We used VASP with PBEsol to calculate the extinction coefficient at 193 nm, net spin moment per atom and volume per atom of 10 crystals that contain nickel, and the table summarizes what came out.

```
crystal     structure  extinction coefficient at 193 nm  net moment per atom (μB)  volume per atom (Å³)
NiAg           P4/mmm                             1.442                       0.1                 13.44
Mn4Ga5Ni       P4/mmm                             2.978                       0.9                 12.58
Mn4Al5Ni       P4/mmm                             2.500                       0.9                 12.50
Ni6PtSn        P4/mmm                             1.957                       0.2                 12.03
Ni3Pt      Cu3Au type                             1.725                       0.6                 11.66
MnNi6Sn        P4/mmm                             2.006                       0.6                 11.60
FeNi6Sn        P4/mmm                             2.042                       0.6                 11.53
CoNi6Sn        P4/mmm                             2.056                       0.5                 11.43
CoNi7           Fm-3m                             2.136                       0.7                 10.37
Ti2FeNiO6          R3                             1.206                       0.6                  9.99
```

As a rule, though not in every case, the crystals with a higher extinction coefficient at 193 nm are also those with a larger net spin moment per atom. Ni6PtSn and Ti2FeNiO6 run against this tendency. Although the extinction coefficient at 193 nm of Ni6PtSn is higher, 1.957 as against 1.206, its net spin moment per atom (0.2 μB) is smaller than that of Ti2FeNiO6 (0.6 μB).

Taken as a group, the 3 crystals that contain manganese average 2.495 in extinction coefficient at 193 nm, against 1.795 for all other entries. Of all the crystals listed, Mn4Ga5Ni has the highest extinction coefficient at 193 nm (2.978) and Ti2FeNiO6 the lowest (1.206).